# Table of mean nearest-neighbour distance and density for crystals that contain vanadium

The table lists the mean nearest-neighbour distance and density of 8 crystals that contain vanadium, calculated with PBEsol in VASP 6.6.1. The mean atomic mass requires no calculation beyond the formula itself.

```json
[
  {"crystal": "ZrV2W3Si3", "structure": "Amm2", "mean nearest-neighbour distance (Å)": 2.507, "mean atomic mass (u)": 92.1, "density (g/cm³)": 10.36},
  {"crystal": "VMoC2", "structure": "R-3m", "mean nearest-neighbour distance (Å)": 2.098, "mean atomic mass (u)": 42.7, "density (g/cm³)": 7.49},
  {"crystal": "VGaO4", "structure": "Cmmm", "mean nearest-neighbour distance (Å)": 1.875, "mean atomic mass (u)": 30.8, "density (g/cm³)": 5.19},
  {"crystal": "HfTiVN3", "structure": "I4mm", "mean nearest-neighbour distance (Å)": 2.053, "mean atomic mass (u)": 53.2, "density (g/cm³)": 8.93},
  {"crystal": "VAu4", "structure": "I4/m", "mean nearest-neighbour distance (Å)": 2.797, "mean atomic mass (u)": 167.8, "density (g/cm³)": 17.11},
  {"crystal": "VCu2Ge", "structure": "P4/mmm", "mean nearest-neighbour distance (Å)": 2.537, "mean atomic mass (u)": 62.7, "density (g/cm³)": 8.30},
  {"crystal": "ZrHfV2Si4", "structure": "Pmm2", "mean nearest-neighbour distance (Å)": 2.528, "mean atomic mass (u)": 60.5, "density (g/cm³)": 6.55},
  {"crystal": "V2Co9W", "structure": "R3m", "mean nearest-neighbour distance (Å)": 2.422, "mean atomic mass (u)": 68.0, "density (g/cm³)": 10.59}
]
```

Of all entries, VAu4 has the highest density, 17.11 g/cm³, and VGaO4 the lowest, 5.19 g/cm³. Crystals with a higher density mostly have a higher mean atomic mass as well, though not without exception. Against this tendency, VMoC2 combines a higher density than ZrHfV2Si4 (7.49 g/cm³ against 6.55 g/cm³) with a mean atomic mass that is lower (42.7 u against 60.5 u). The heavier atoms of ZrHfV2Si4 do not make it the denser crystal, because they take up more room (15.326 Å³ per atom against 9.468 Å³ for VMoC2). Since density is mean atomic mass over volume per atom, this difference in volume decides the comparison.